Band gap, mean nearest-neighbour distance and formation energy of crystals that contain oxygen

Calculated with LDA in Quantum ESPRESSO: band gap, mean nearest-neighbour distance and formation energy of 13 crystals that contain oxygen. No calculation went into the mean atomic mass. It is taken from the formula. Calculated with LDA, band gaps are mostly smaller than measured.

```
crystal               structure  band gap (eV)  mean atomic mass (u)  mean nearest-neighbour distance (Å)  formation energy (eV/atom)
SiO2                      I-42d            5.8                    20                                1.609                      -3.144
ZrSiO4                     Cmmm            1.4                    31                                1.837                      -3.261
Ba2SrCaTi4O12            I4/mmm            1.8                    39                                2.086                      -3.527
Cr2Cu6BrClO8               P4mm            0.0                    40                                1.895                      -1.147
Sr3Ti2SnO9                P-3m1            2.6                    41                                2.092                      -3.234
ZrGeO3                     Amm2            2.4                    42                                1.935                      -2.640
CaHfO2F2                    R3m            5.5                    48                                2.123                      -3.906
BaSrZr2O6                 Fm-3m            3.2                    50                                2.234                      -3.635
SrSnO3         cubic perovskite            1.7                    51                                2.177                      -2.554
In2Cd3SiO8                   Cm            0.2                    52                                1.993                      -1.661
SrO                 zinc blende            2.4                    52                                2.372                      -2.890
TaMoO4                  P-42_1m            0.0                    57                                1.972                      -2.659
BaSrCuBrO2                 R-3m            2.4                    67                                2.249                      -2.302
```

Sorting by mean atomic mass brings out a trend. A higher mean atomic mass generally means a larger mean nearest-neighbour distance. The tendency does not always hold. For TaMoO4, the mean atomic mass is higher than for CaHfO2F2 (57 u against 48 u), and still its mean nearest-neighbour distance is smaller (1.972 Å against 2.123 Å). Likewise, ZrGeO3 does not follow the rule when set against Ba2SrCaTi4O12. Its mean atomic mass is higher (42 u against 39 u), but its mean nearest-neighbour distance is smaller (1.935 Å against 2.086 Å). Of all entries, SrO shows the largest mean nearest-neighbour distance (2.372 Å) and SiO2 the smallest (1.609 Å).